Here are 10 crystals of space group Cm together with their mean nearest-neighbour distance, formation energy and density. These values are calculated, not measured: the method is PET-OMat-S, and the program is UPET 0.3.1. The mean atomic mass listed here follows from the formula and does not depend on the calculations.

```
crystal	mean atomic mass (u)	mean nearest-neighbour distance (Å)	formation energy (eV/atom)	density (g/cm³)
Al4TeSe2S	53	2.5396	-0.41	3.51
NaLiTaNbSe6	78	2.4832	-0.70	3.61
Al3GaIn2As6	69	2.5087	-0.35	4.51
MgZn2CdSe4	73	2.5264	-0.81	4.66
Zn2Cd3Se2S3	72	2.4514	-0.68	4.79
Cd5HgS6	80	2.5720	-0.56	5.03
In4BiSb3	129	2.8830	-0.08	5.73
In3SbTe5Se	118	2.8897	-0.26	5.91
CrFe10W	66	2.4335	0.12	10.01
NbW2SiGe5	95	2.6958	-0.09	10.13
```

As a rule, formation energy and density move together in this table. A higher formation energy tends to come with a higher density, though not in every case. Compare Al4TeSe2S and MgZn2CdSe4. Al4TeSe2S has the higher formation energy, −0.41 eV/atom against −0.81 eV/atom. But its density, 3.51 g/cm³, is lower than the 4.66 g/cm³ of MgZn2CdSe4. Al3GaIn2As6 and Zn2Cd3Se2S3 also go against the tendency. The formation energy of Al3GaIn2As6 is higher (−0.35 eV/atom versus −0.68 eV/atom), and still the density of Al3GaIn2As6, at 4.51 g/cm³, is lower than that of Zn2Cd3Se2S3, at 4.79 g/cm³.